# Calculated band gap, lattice parameter c and density of crystals of space group I-42m that contain oxygen

For 9 crystals of space group I-42m that contain oxygen, the table gives the band gap, lattice parameter c and density as calculated with PBE in the unnamed code. Band gaps calculated with PBE are usually smaller than measured ones. These calculations say nothing about whether all the crystals can be made. Some of them exist only on paper.

| crystal | band gap (eV) | c (Å) | density (g/cm³) |
|---|---|---|---|
| YScAl2O6 | 3.0 | 7.341 | 4.7 |
| GeSn3O8 | 0.7 | 10.861 | 6.8 |
| HfSn3O8 | 1.6 | 10.902 | 7.8 |
| BaCaHf2O6 | 4.1 | 8.375 | 7.5 |
| MgBe3O4 | 5.7 | 7.869 | 2.9 |
| BaSrRu2O6 | 0.0 | 8.072 | 6.8 |
| Be3HgO4 | 1.6 | 8.034 | 6.6 |
| ZrTi3O8 | 2.5 | 10.634 | 4.8 |
| SrCaTi2O6 | 2.2 | 7.882 | 4.5 |

On the whole, the density rises with the lattice parameter c, though not in every case. A counterexample is ZrTi3O8, whose lattice parameter c of 10.634 Å is larger than the 8.072 Å of BaSrRu2O6, while its density, 4.8 g/cm³, is lower than the 6.8 g/cm³ found for BaSrRu2O6. At the extremes of lattice parameter c stand HfSn3O8 with 10.902 Å and YScAl2O6 with 7.341 Å.